Given below are minimum direct gap and ionisation energy of 7 films that contain oxygen, as calculated with PBE+U using SIESTA.

```
crystal	crystal structure	film	minimum direct gap (eV)	ionisation energy (eV)
Zr2Ti2SO7(100)	–	8 Å, S at the surface	3.111	7.20
Zr2Ti2SeO7(100)	–	8 Å, Se at the surface	2.867	6.96
BiVO4(110)	I4_1/amd	7.8 Å	2.396	7.36
HfTiO4(100)	I-4m2	7.8 Å	3.414	6.63
TiO2(010)	Pnma	5.7 Å	3.629	7.65
ZrTiO4(001)	P2/c	10.2 Å	2.382	5.88
Cu2O(111)	Pn-3m	9.9 Å	0.704	4.93
```

A higher ionisation energy mostly goes with a larger minimum direct gap here. Against this trend, the minimum direct gap of BiVO4(110) (2.396 eV) is smaller than that of HfTiO4(100) (3.414 eV), even though the ionisation energy of BiVO4(110) (7.36 eV) is higher than that of HfTiO4(100) (6.63 eV).